Below you find the formation energy and maximum atomic spin moment of 14 crystals that contain rubidium. None of these values were measured. They were calculated with PBE+U in VASP. One column is different from the others. The mean atomic mass comes from the formula, not from the calculations.

```
crystal                formation energy (eV/atom)  mean atomic mass (u)  max. spin moment of an atom (μB)
RbZrMnF7 (Cmcm)                            -3.622                    36                               4.7
Rb3Mn2FeF9 (P6_3/mmc)                      -2.937                    40                               4.7
Rb2MnCu3F10 (P-1)                          -2.382                    38                               4.6
RbLaMnO3 (C2/m)                            -2.535                    55                               4.5
RbMn4F13 (I-4)                             -2.715                    31                               3.9
RbMnW2O8 (C2/c)                            -2.133                    53                               3.8
RbFeRhF6 (Imma)                            -2.437                    40                               3.8
Rb2Fe3O4 (C2/c)                            -1.453                    45                               3.7
RbCrSn3O8 (Cm)                             -2.156                    48                               3.0
Rb4VCoO6 (Amm2)                            -1.920                    46                               3.0
RbNaCoO2 (C2/c)                            -1.412                    40                               2.6
Rb4VCuF8 (P4/mmm)                          -2.783                    43                               2.6
RbTlNiO2 (Cccm)                            -0.919                    76                               1.8
Rb2ZnNi2O4 (C2/c)                          -1.323                    46                               1.8
```

Some crystals contain manganese. There are 6 of them. On average, their maximum atomic spin moment is 4.4 μB. For the others, the average is 2.8 μB. Now compare the formation energy with the maximum atomic spin moment. Crystals with a higher formation energy mostly have a smaller maximum atomic spin moment. This is a tendency, not a strict rule. The trend has exceptions, and RbMnW2O8 and Rb4VCuF8 are one example. RbMnW2O8 has a higher formation energy than Rb4VCuF8 (-2.133 eV/atom versus -2.783 eV/atom). Still, the maximum atomic spin moment of RbMnW2O8 is larger (3.8 μB versus 2.6 μB).

Keep one limit in mind. These calculations do not show whether all of these crystals can be made. Some are known only on paper.